**Results for crystals of space group C2/m: density, band gap, formation energy and effective hole mass**

Below are the density, band gap, formation energy and effective hole mass of 20 crystals of space group C2/m. All values were calculated at the PBEsol level with VASP 6.6.1.

```
crystal	density (g/cm³)	band gap (eV)	formation energy (eV/atom)	hole mass (mₑ)
Ru3OsAs8	9.082	0.5	-0.38	0.30
Ba2BiSbO6	7.487	1.7	-2.17	0.83
LuY5Ta2O14	7.105	3.4	-3.48	2.28
LaTaSn2O6	7.077	1.5	-2.37	0.97
HfSiGe2O8	6.853	2.4	-2.44	1.54
GeSn3O8	6.714	0.9	-1.75	1.42
ZrHfSi2Ge4O16	6.168	1.7	-2.40	1.67
ZrHfTi2O8	5.971	2.1	-3.32	2.00
Y2Al3InN6	5.766	1.4	-1.12	0.48
LaLuS3	5.750	1.7	-2.02	0.41
AlGaHgSe2	5.701	1.1	-0.45	0.32
La2AlCu3O6	5.557	2.1	-2.18	2.28
Y2Sc4Al3InN10	5.168	0.9	-1.49	0.52
BaSi2O5	5.016	3.5	-2.79	2.20
Sn2SO5	4.968	2.4	-1.44	1.29
SrCa2Te3	4.636	1.4	-1.67	0.31
ScAl6GaN8	4.553	2.6	-1.28	0.53
Mg6Te4SeS	4.538	0.4	-0.97	0.46
BaCa3O4	4.294	2.9	-2.85	0.92
Mg3SbAs	3.807	0.4	-0.47	0.16
```

Of the crystals listed, 11 contain oxygen. Their mean effective hole mass is 1.58 mₑ, while the others have a mean of 0.39 mₑ. Crystals with a larger effective hole mass tend to have a lower formation energy, although the trend is not strict. One departure from the trend: La2AlCu3O6 has a larger effective hole mass than BaCa3O4 (2.28 mₑ versus 0.92 mₑ), while its formation energy is higher (−2.18 eV/atom versus −2.85 eV/atom).